## Calculated density, formation energy and mean nearest-neighbour distance of crystals that contain titanium

For 10 crystals that contain titanium, the density, formation energy and mean nearest-neighbour distance were calculated with AM05 in SIESTA. The values are given below. Mean atomic masses are taken from the formulas, not from the calculations.

| crystal | density (g/cm³) | mean atomic mass (u) | formation energy (eV/atom) | mean nearest-neighbour distance (Å) |
|---|---|---|---|---|
| TiTaSiGe (Pmm2) | 8.771 | 82.38 | -0.407 | 2.67 |
| Ti2Ag (I4/mmm) | 6.764 | 67.87 | -0.075 | 2.81 |
| TiNb2CoCu6 (P4mm) | 8.667 | 67.39 | 0.035 | 2.48 |
| Ti2HgN2 (P4mm) | 6.883 | 64.87 | -1.114 | 2.05 |
| BaTiS3 (P4mm) | 4.245 | 56.28 | -1.751 | 2.54 |
| Ba2ZrTiO6 (P4/mmm) | 6.151 | 50.97 | -3.304 | 2.18 |
| TiVSi2Ge2 (F222) | 5.948 | 50.04 | -0.490 | 2.54 |
| HfTiO4 (P2/c) | 6.357 | 48.39 | -3.335 | 1.95 |
| TiRuWMoO8 (Pm) | 7.151 | 46.39 | -2.009 | 1.93 |
| HfTiV2O8 (Cmm2) | 5.977 | 38.02 | -2.940 | 1.89 |

Of all entries, the formation energy is highest for TiNb2CoCu6, at 0.035 eV/atom, and lowest for HfTiO4, at -3.335 eV/atom. As a rule, the mean atomic mass rises with the formation energy in this table. TiNb2CoCu6 and TiTaSiGe run against this. TiNb2CoCu6 has the higher formation energy (0.035 eV/atom against -0.407 eV/atom), but its mean atomic mass, 67.39 u, is lower than the 82.38 u of TiTaSiGe. A mean formation energy of -2.897 eV/atom is found for the 4 crystals that contain oxygen, against -0.634 eV/atom for the rest.